### Minimum optical phonon frequency, volume per atom and maximum zone-centre phonon frequency without LO shift for a set of crystals of space group P-4m2 that contain oxygen

Here are the minimum optical phonon frequency, volume per atom and maximum zone-centre phonon frequency without LO shift for 13 crystals of space group P-4m2 that contain oxygen. All values were calculated with SevenNet-0, using SevenNet.

| crystal | min. optical phonon at Γ (cm⁻¹) | volume per atom (Å³) | max. phonon at Γ, no LO shift (cm⁻¹) |
|---|---|---|---|
| ZnHgO2 | 42 | 15.21 | 431 |
| LaNbO4 | -186 | 12.58 | 631 |
| LaTaO4 | -157 | 12.45 | 662 |
| TaInO4 | -79 | 11.51 | 640 |
| ZrNbO4 | 101 | 11.41 | 535 |
| ZrHfNb2O8 | 24 | 11.33 | 545 |
| HfNbO4 | 75 | 11.24 | 553 |
| Zr2HfMoO8 | 23 | 11.23 | 621 |
| LuNbO4 | -120 | 11.21 | 634 |
| Hf3WO8 | 20 | 11.10 | 613 |
| HfTaO4 | 77 | 11.06 | 553 |
| TiNbO4 | 48 | 10.43 | 553 |
| NbAlO4 | -92 | 10.05 | 700 |

The maximum zone-centre phonon frequency without LO shift ranges from 431 cm⁻¹ for ZnHgO2 to 700 cm⁻¹ for NbAlO4. On the whole, the maximum zone-centre phonon frequency without LO shift tends to be lower where the minimum optical phonon frequency is higher. Compare HfTaO4 and ZnHgO2: the minimum optical phonon frequency is higher for HfTaO4 (77 cm⁻¹, against 42 cm⁻¹), but the maximum zone-centre phonon frequency without LO shift is higher (553 cm⁻¹, against 431 cm⁻¹). Of NbAlO4 and LaNbO4, NbAlO4 has the higher minimum optical phonon frequency, -92 cm⁻¹ to -186 cm⁻¹, and still its maximum zone-centre phonon frequency without LO shift (700 cm⁻¹) is higher than that of LaNbO4 (631 cm⁻¹). So this pair breaks the tendency too. No uniform trend of the maximum zone-centre phonon frequency without LO shift accompanies the steps down the group in TiNbO4 553 cm⁻¹, ZrNbO4 535 cm⁻¹, HfNbO4 553 cm⁻¹. In the phonon table, a negative frequency stands for an imaginary one. It means the structure is not stable in this form.